# Calculated defect formation energy, outward shift of the neighbours and maximum shift of a host atom for point defects in crystals that contain beryllium

The table lists the defect formation energy, outward shift of the neighbours and maximum shift of a host atom of 10 point defects in crystals that contain beryllium, all calculated with PET-OMat-S in UPET 0.3.1.

| crystal | crystal structure | defect | defect formation energy (eV) | mean outward shift of neighbours (Å) | max. shift of a host atom (Å) |
|---|---|---|---|---|---|
| ZnBeSe2 | R3m | Zn vacancy, cell of 27 atoms | 2.93 | -0.16 | 0.2 |
| BeGeAs2 | P3m1 | Be vacancy, cell of 35 atoms | 2.10 | 0.01 | 0.2 |
| Be4NiSi | F-43m | Ni-on-Be antisite, cell of 24 atoms | -1.59 | 0.04 | 0.1 |
| TaBe12 | I4/mmm | Be vacancy (12-fold site), cell of 25 atoms | 1.59 | 0.01 | 0.1 |
| CrBe2 | P6_3/mmc | Be-on-Cr antisite, cell of 36 atoms | 0.64 | 0.01 | 0.1 |
| BeCo2Si | Heusler | Be vacancy, cell of 31 atoms | 1.22 | 0.01 | 0.0 |
| BeCo | CsCl type | Co-on-Be antisite, cell of 32 atoms | 0.63 | 0.05 | 0.1 |
| YNbBe2Si2 | P-3m1 | Si-on-Nb antisite, +2% biaxial strain in the (0001) plane, cell of 24 atoms | 3.45 | -0.03 | 0.1 |
| MgBe3O4 | Cm | Mg-on-Be antisite (site 3 of 3), cell of 32 atoms | 0.67 | 0.18 | 0.2 |
| Be5Pd | Imm2 | Be vacancy (site 3 of 3), −0.5% biaxial strain in the (110) plane, cell of 35 atoms | 1.16 | -0.06 | 0.1 |

The outward shift of the neighbours and the defect formation energy mostly move in opposite directions in this table. Compare the Be vacancy in BeGeAs2 and the Be vacancy in Be5Pd. The outward shift of the neighbours of the Be vacancy in BeGeAs2 is larger, 0.01 Å against -0.06 Å, but its defect formation energy is higher: 2.10 eV against 1.16 eV. All defects here carry no charge. We compute their energies for atoms exchanged with the pure elements.